Below are the elastic constant C13, shear modulus, lattice parameter a and maximum zone-centre phonon frequency without LO shift of 9 crystals of space group R3m. They come from Tersoff calculations in LAMMPS 22 Jul 2025.

| crystal | C13 (GPa) | shear modulus (GPa) | a (Å) | max. phonon at Γ, no LO shift (cm⁻¹) |
|---|---|---|---|---|
| SiGe9 | 33 | 58 | 3.984 | 424 |
| Si3Ge7 | 36 | 57 | 3.951 | 499 |
| Si5Ge9 | 37 | 57 | 3.941 | 501 |
| Si9Ge5 | 43 | 55 | 3.897 | 515 |
| Si7Ge3 | 45 | 54 | 3.888 | 524 |
| Si11Ge3 | 47 | 53 | 3.875 | 529 |
| Si9Ge | 49 | 53 | 3.857 | 530 |
| Si13Ge | 50 | 52 | 3.852 | 533 |
| Si9C | 91 | 53 | 3.684 | 1117 |

The elastic constant C13 ranges from 33 GPa for SiGe9 to 91 GPa for Si9C. Sorted by maximum zone-centre phonon frequency without LO shift, the crystals stand in exactly the same order as sorted by elastic constant C13.